# Computed band gaps of crystals of space group R3m that contain phosphorus

This table holds calculated band gaps for 7 crystals of space group R3m that contain phosphorus. The calculations used PBE and were run in GPAW 26.7.0. Before these calculations, I relaxed the crystal structures with LDA. Mean atomic masses are taken from the formulas and are not calculated results.

```
crystal    mean atomic mass (u)  band gap (eV)
Ga3PO7                       32          3.753
Ga2SbP                       73          0.000
Sc3PO7                       25          4.842
GaBP2                        36          0.381
GaIn3SbP3                    79          0.207
InCuPI                       84          0.676
AlInAsP                      62          0.989
```

In this set, Sc3PO7 has the largest band gap and Ga2SbP the smallest band gap, with values of 4.842 eV and 0.000 eV. Where the band gap is larger, the mean atomic mass is mostly lower. InCuPI does not follow this: its band gap is larger than that of Ga2SbP (0.676 eV against 0.000 eV), yet its mean atomic mass is higher (84 u against 73 u). I split the table into the 3 crystals that contain indium and the others. The mean band gap is 0.624 eV in the first group and 2.244 eV in the second.